This table covers 16 crystals that contain chromium. Their formation energy and maximum atomic spin moment were calculated with PBE+U using VASP 6.6.1. Being fixed by the formula, the mean atomic mass is listed for reference and was not calculated.

| crystal | structure | formation energy (eV/atom) | mean atomic mass (u) | max. spin moment of an atom (μB) |
|---|---|---|---|---|
| CrAgGeO4 | P6_222 | -1.58 | 42 | 2.93 |
| VCrAg2O4 | P2/c | -1.72 | 48 | 2.93 |
| SrCr2Ni2O8 | P1 | -1.87 | 34 | 1.78 |
| ScCr2Mo4O17 | P-3m1 | -2.08 | 34 | 2.62 |
| RbCr8O16 | P-1 | -2.10 | 30 | 2.50 |
| Na3VCr3O8 | C2/m | -2.31 | 27 | 2.93 |
| KCrAlO4 | Imm2 | -2.50 | 26 | 1.99 |
| Ca3Mn2CrO8 | P2_1 | -2.62 | 29 | 3.88 |
| La3Cr5SnO14 | P321 | -2.63 | 44 | 2.92 |
| RbCrHgF6 | Imma | -2.65 | 50 | 2.90 |
| Ca2CrWO6 | P2_1/c | -2.79 | 41 | 2.96 |
| Ba3SrCrO6 | C2/c | -2.81 | 59 | 2.13 |
| Li2CrOF4 | Cmcm | -2.85 | 20 | 2.39 |
| NaCr3F10 | Fdd2 | -3.05 | 26 | 2.89 |
| CsKCr2F8 | P4/nmm | -3.10 | 36 | 2.90 |
| BaCrF5 | P2_12_12_1 | -3.60 | 41 | 2.91 |

The mean atomic mass gives little guide to the maximum atomic spin moment here. The maximum atomic spin moment ranges from 1.78 μB for SrCr2Ni2O8 to 3.88 μB for Ca3Mn2CrO8. As with all calculations of this kind, the results do not show whether each crystal can be made, and some exist only on paper.